Here are minimum direct gap and ionisation energy for 15 films that contain silicon. Every value was calculated with PBEsol, using GPAW.

```
crystal,crystal structure,film,minimum direct gap (eV),ionisation energy (eV)
BaAlSiH(11-20),P3m1,4.3 Å,0.671,3.7
SiSn(100),Pmma,"4.2 Å, H-capped",0.286,4.1
SiGe(010),Imm2,"7.9 Å, H-capped",1.038,4.5
Si5Ge(010),Imm2,"5.8 Å, H-capped",1.379,4.7
SiGe4Sn(010),Imm2,"4.1 Å, H-capped",1.341,4.7
TiPdSi2(010),Pmc2_1,4.8 Å,0.210,4.8
Zn5Si5Se2C5S3(11-20),–,"8 Å, Se at the surface",0.842,4.8
SiC(11-20),wurtzite,"10.8 Å, H-capped",2.626,5.0
MgSiAs2(110),I-42d,4.2 Å,1.236,5.4
Mg2SiSnO6(100),–,"10 Å, Sn at the surface",2.352,6.4
Si5Se2O8(0001),–,"9 Å, Se at the surface",2.380,6.5
Y2Si2O7(010),P2_1/c,16.2 Å,4.250,6.6
SiS2(110),I-42d,9.7 Å,2.397,6.7
SiO2(001),P4_12_12,21.1 Å,3.908,8.1
SnSiO4(100),I-4,7.9 Å,3.111,8.4
```

For BaAlSiH(11-20) the ionisation energy is 3.7 eV, the lowest in the set, whereas SnSiO4(100) reaches 8.4 eV, the highest. By and large, the minimum direct gap is larger for crystals whose ionisation energy is higher. Not every crystal follows the trend. For TiPdSi2(010) the ionisation energy is 4.8 eV, higher than the 4.5 eV of SiGe(010), and still its minimum direct gap (0.210 eV) is smaller than that of SiGe(010) (1.038 eV). With ionisation energy values of 6.5 eV and 6.6 eV, Si5Se2O8(0001) and Y2Si2O7(010) are nearly matched, whereas their minimum direct gap comes out at 2.380 eV and 4.250 eV. The 5 crystals that contain oxygen have a mean ionisation energy of 7.2 eV, the others one of 4.8 eV.